## Computed values of mean nearest-neighbour distance and density in crystals that contain indium

The workflow computed mean nearest-neighbour distance and density for 7 crystals that contain indium. It used SOGGA as the method and VASP 6.6.1 as the program. The results are collected in the following table. The chemical formula alone gives the mean atomic mass. It is listed for reference, not as a calculated result. Not all of these crystals are known to be makeable. Some exist only on paper, and calculations of this kind do not settle the question.

| crystal | structure | mean nearest-neighbour distance (Å) | density (g/cm³) | mean atomic mass (u) |
|---|---|---|---|---|
| InSe | rock salt | 2.892 | 6.65 | 96.90 |
| InSb | zinc blende | 2.813 | 5.73 | 118.29 |
| In2Pt | antifluorite | 2.750 | 11.02 | 141.57 |
| InP | rock salt | 2.715 | 6.05 | 72.90 |
| In2CuAgSe4 | I-4 | 2.467 | 5.87 | 89.62 |
| Al3GaIn2P6 | P3m1 | 2.386 | 3.60 | 47.18 |
| Al3GaIn2N6 | P3m1 | 1.933 | 5.29 | 38.70 |

The largest mean nearest-neighbour distance in the table is that of InSe, 2.892 Å. The smallest is that of Al3GaIn2N6, 1.933 Å. In this table, a higher mean atomic mass tends to go with a larger mean nearest-neighbour distance. The tendency has exceptions. Compare In2Pt with InSe. The mean atomic mass is 141.57 u for In2Pt and 96.90 u for InSe, so it is higher for In2Pt. The mean nearest-neighbour distance is 2.750 Å for In2Pt and 2.892 Å for InSe, which is smaller for In2Pt.